Calculated density of states near the Fermi level and work function of films with (110) faces

Listed below are 9 films with (110) faces together with their density of states near the Fermi level and work function, as calculated in the unnamed code at the r2SCAN level. Structural relaxation was carried out earlier with PBEsol and not repeated for these calculations.

| crystal | crystal structure | film | DOS within 0.2 eV of the Fermi level (states/eV per atom) | work function (eV) |
|---|---|---|---|---|
| Th3B2C3(110) | P2/m | 10.4 Å | 0.299 | 2.537 |
| Ta2V3CN4(110) | I4/mmm | 6.3 Å | 0.619 | 3.200 |
| ZrHf4C5(110) | C2/m | 6.2 Å | 0.214 | 3.562 |
| Mo5As4(110) | I4/m | 13.5 Å | 0.510 | 4.181 |
| TiNi4Mo(110) | C2/m | 5.0 Å | 1.152 | 4.396 |
| AlCo(110) | CsCl type | 4.0 Å | 1.235 | 4.762 |
| AlNiCu(110) | I4mm | 6.2 Å | 0.401 | 4.809 |
| NiPd(110) | P4/mmm | 7.5 Å | 1.198 | 4.862 |
| Pd(110) | fcc | 5.5 Å | 2.072 | 4.983 |

For the work function, the extremes are Pd(110) (4.983 eV) and Th3B2C3(110) (2.537 eV), the former being the largest and the latter the smallest. There is a tendency, rather than a strict rule, for a larger work function to accompany a higher density of states near the Fermi level. Compare AlNiCu(110) with Ta2V3CN4(110). The work function is 4.809 eV for AlNiCu(110) and 3.200 eV for Ta2V3CN4(110), so AlNiCu(110) has the larger work function, but its density of states near the Fermi level is lower: 0.401 states/eV per atom against 0.619 states/eV per atom. The crystals AlNiCu(110) and NiPd(110) have nearly the same work function (4.809 eV and 4.862 eV) but clearly different densities of states near the Fermi level (0.401 states/eV per atom and 1.198 states/eV per atom).